We calculate the mean nearest-neighbour distance, band gap, formation energy and density of 9 crystals that contain oxygen. We use PBE+D3(BJ) and run the calculations in SIESTA 5.4.2. The table below shows the results.

```
crystal           mean nearest-neighbour distance (Å)  band gap (eV)  formation energy (eV/atom)  density (g/cm³)
ZnCdGeO4 (Pmma)                                1.9735            0.6                       −1.41             6.16
Mg3SnO4 (Cmmm)                                 2.1833            0.6                       −2.22             4.61
CdSnO2 (P4mm)                                  2.2410            0.6                       −1.10             6.56
Mg3GeO4 (Cmmm)                                 2.1505            1.8                       −2.28             4.09
MgZnO2 (Ima2)                                  1.9622            1.9                       −2.06             3.99
Al2GaInO6 (R3)                                 1.9341            3.0                       −2.37             5.55
LuAl2GaO6 (C2/m)                               1.8611            3.2                       −2.82             5.62
RbAsO2 (Pbcm)                                  2.0535            3.6                       −1.53             4.08
RbNaCl2O8 (R3m)                                1.7369            4.5                       −0.53             2.49
```

The table shows a trend. The mean nearest-neighbour distance is usually smaller in crystals whose band gap is larger. ZnCdGeO4 has a band gap of 0.6 eV and a mean nearest-neighbour distance of 1.9735 Å. Mg3GeO4 has a larger band gap, 1.8 eV. Its mean nearest-neighbour distance, 2.1505 Å, is nonetheless larger. This pair goes against the trend. At the top of the mean nearest-neighbour distance scale stands CdSnO2, with 2.2410 Å. At the bottom stands RbNaCl2O8, with 1.7369 Å.